### Computed elastic constant C33 and bulk modulus of crystals that contain cadmium

Below are the elastic constant C33 and bulk modulus of 12 crystals that contain cadmium. All values come from PET-OMat-S calculations run in UPET.

| crystal | structure | C33 (GPa) | bulk modulus (GPa) |
|---|---|---|---|
| CdCo3O4 | P-4m2 | 121 | 116 |
| CdNi2Ag2Ge | P-6m2 | 169 | 112 |
| MnCrCd2Pt2 | R3m | 133 | 110 |
| CdRhGe3 | I4mm | 155 | 78 |
| Be4CdSe3S2 | I-4m2 | 123 | 72 |
| MgZn2Cd2S5 | R3m | 106 | 58 |
| Zn4Cd4SeS7 | P3m1 | 109 | 57 |
| CdSnSeS | R-3m | 85 | 56 |
| Cd6SnSe7 | I4/mmm | 99 | 56 |
| Zn3Cd5Se7S | R3m | 89 | 48 |
| MnCdPI | P3m1 | 86 | 39 |
| Cd3Hg3Te5Se | P3m1 | 59 | 34 |

Of the crystals in the table, CdCo3O4 has the highest bulk modulus, at 116 GPa, and Cd3Hg3Te5Se has the lowest bulk modulus, at 34 GPa. The bulk modulus mostly increases along with the elastic constant C33, with some exceptions. Compare CdRhGe3 and CdCo3O4: the elastic constant C33 is 155 GPa for CdRhGe3 and 121 GPa for CdCo3O4, so CdRhGe3 has the higher elastic constant C33. Its bulk modulus is nevertheless lower, at 78 GPa against 116 GPa.